## Substitution energy and gap between filled and empty levels for a set of bismuth-doped crystals that contain arsenic

The table below holds the substitution energy and gap between filled and empty levels for 9 bismuth-doped crystals that contain arsenic. All values are computed with r2SCAN in GPAW 26.7.0.

```
crystal,crystal structure,defect,substitution energy (eV),gap between filled and empty levels (eV)
B5Sb2AsP2,R3m,"Bi-doped, cell of 30 atoms",1.30,0.46
Ga3CuAs2Te2,P-4m2,"Bi-doped, cell of 32 atoms",1.05,0.21
GaAs,wurtzite,"Bi-doped, cell of 48 atoms",1.25,0.84
CdAs2,I4_122,"Bi-doped, cell of 24 atoms",0.51,0.51
Al4SbAs3,Pmm2,"Bi-doped, cell of 32 atoms",0.67,1.05
Ga2CuAsSe2,I-4m2,"Bi-doped, cell of 30 atoms",1.89,0.00
Ga3AlAs4,P3m1,"Bi-doped, cell of 32 atoms",1.35,0.77
BAs,zinc blende,"Bi-doped, cell of 54 atoms",2.63,1.30
CdSnAs2,I-42d,"Bi-doped, cell of 32 atoms",1.16,0.00
```

Of all the crystals here, Bi-doped BAs has the highest substitution energy (2.63 eV) and Bi-doped CdAs2 the lowest substitution energy (0.51 eV). The gap between filled and empty levels and the substitution energy appear unrelated in this set of crystals. These are neutral defects. Any atom added or removed is taken from or given to the pure element.